The following table contains density of states near the Fermi level, shear modulus and lattice parameter a for 6 crystals with the rock-salt structure that contain carbon. The values were calculated with SIESTA at the AM05 level. Unlike the other values, the mean atomic mass follows from the chemical formula.

\begin{tabular}{lrrrr}
\hline
crystal & mean atomic mass (u) & DOS within 0.2 eV of the Fermi level (states/eV per atom) & shear modulus (GPa) & a (Å) \\
\hline
ZrC & 51.62 & 0.2 & 173 & 4.6694 \\
MoC & 53.98 & 0.6 & 174 & 4.3326 \\
HfC & 95.25 & 0.1 & 194 & 4.6047 \\
TiC & 29.94 & 0.2 & 196 & 4.2947 \\
NbC & 52.46 & 0.4 & 218 & 4.4491 \\
VC & 31.48 & 0.5 & 228 & 4.1210 \\
\hline
\end{tabular}

The highest shear modulus in the table is found for VC (228 GPa), the lowest for ZrC (173 GPa). The shear modulus is mostly lower where the lattice parameter a is larger.

An exception is formed by HfC and MoC: the lattice parameter a of HfC (4.6047 Å) is larger than that of MoC (4.3326 Å), yet its shear modulus (194 GPa) is higher than that of MoC (174 GPa). The series TiC 196 GPa, ZrC 173 GPa, HfC 194 GPa differs only in one element, taken successively further down its group. No steady trend in the shear modulus is seen.